# Crystals of the Cu3Au type compared by density and Debye temperature

Below are the density and Debye temperature of 9 crystals of the Cu3Au type. Each value was computed with MACE-MPA-0 in MACE.

\begin{tabular}{lrr}
\hline
crystal & density (g/cm³) & elastic Debye temperature (K) \\
\hline
HfIr3 & 20.00 & 365 \\
Cu3Pd & 9.55 & 344 \\
Ac3La & 7.87 & 146 \\
La3Mg & 5.38 & 171 \\
MnPd3 & 10.09 & 317 \\
ScPt3 & 16.10 & 299 \\
SrPb3 & 9.17 & 139 \\
FePt3 & 17.80 & 320 \\
Pt3Sn & 17.49 & 222 \\
\hline
\end{tabular}

There is a general tendency for the density to be higher where the Debye temperature is higher. The tendency does not hold for Cu3Pd and Pt3Sn. The Debye temperature of Cu3Pd, 344 K, is higher than that of Pt3Sn, 222 K, but its density, 9.55 g/cm³, is lower than the 17.49 g/cm³ of Pt3Sn. A further case is given by La3Mg, whose Debye temperature is 171 K and thus higher than that of SrPb3 (139 K). Its density, however, is lower: 5.38 g/cm³ for La3Mg against 9.17 g/cm³ for SrPb3. The Debye temperature ranges from 139 K for SrPb3 to 365 K for HfIr3. Similar Debye temperatures do not imply similar densities. MnPd3 has a Debye temperature of 317 K and FePt3 one of 320 K, yet their densities are 10.09 g/cm³ and 17.80 g/cm³.